Table of maximum atomic spin moment and maximum gap near the Fermi level for point defects in crystals that contain oxygen

Each row is one of 15 point defects in crystals that contain oxygen. The columns give the maximum atomic spin moment and maximum gap near the Fermi level. These were calculated in VASP 6.6.1 with PBE0. The structures come from an earlier relaxation with PBEsol.

```
crystal    crystal structure                                                                 defect  max. spin moment of an atom (μB)  max. gap near the Fermi level (eV)
CeO2                fluorite                                              P-doped, cell of 24 atoms                              0.29                                 1.7
ZnCr2O4               spinel                                            O vacancy, cell of 27 atoms                              2.95                                 3.9
Mg3Al2O6                 R3m                                             Sb-doped, cell of 44 atoms                              0.24                                 2.0
ScGaCu2O4              P-3m1                                           Ga vacancy, cell of 31 atoms                              0.27                                 1.9
SnC3O8                    C2                                             Al-doped, cell of 24 atoms                              0.31                                 3.6
SrCaAu4O8                I-4                                                               6.25% Cl                              0.32                                 2.0
RbAgO                 I4/mmm                                             Pb-doped, cell of 36 atoms                              0.21                                 1.8
Hf2GeO6                 C222                                             Al-doped, cell of 36 atoms                              0.20                                 4.9
LiO                 P6_3/mmc                             Li vacancy (site 1 of 2), cell of 31 atoms                              0.07                                 4.4
ScInCu2O4              P-3m1                                           In vacancy, cell of 31 atoms                              0.30                                 1.8
CaIn2O4               spinel                                             Ag-doped, cell of 28 atoms                              0.33                                 2.0
Mg5CdO6                 C2/m                             Mg vacancy (site 1 of 3), cell of 23 atoms                              0.45                                 3.2
ZnIn4CdO8              F-43m                                              N-doped, cell of 28 atoms                              0.53                                 1.2
MnO                     R-3m  O vacancy, −3.6% biaxial strain in the (0001) plane, cell of 27 atoms                              4.50                                 3.2
CaMg4O5                 R-3m                                           Ca vacancy, cell of 39 atoms                              0.28                                 5.4
```

The largest value of the maximum gap near the Fermi level is 5.4 eV, for the Ca vacancy in CaMg4O5. The smallest is 1.2 eV, for N-doped ZnIn4CdO8. The maximum gap near the Fermi level varies without a clear pattern as the maximum atomic spin moment changes. Among the crystals, 3 contain indium. On average, their maximum gap near the Fermi level is 1.7 eV. The remaining crystals average 3.2 eV.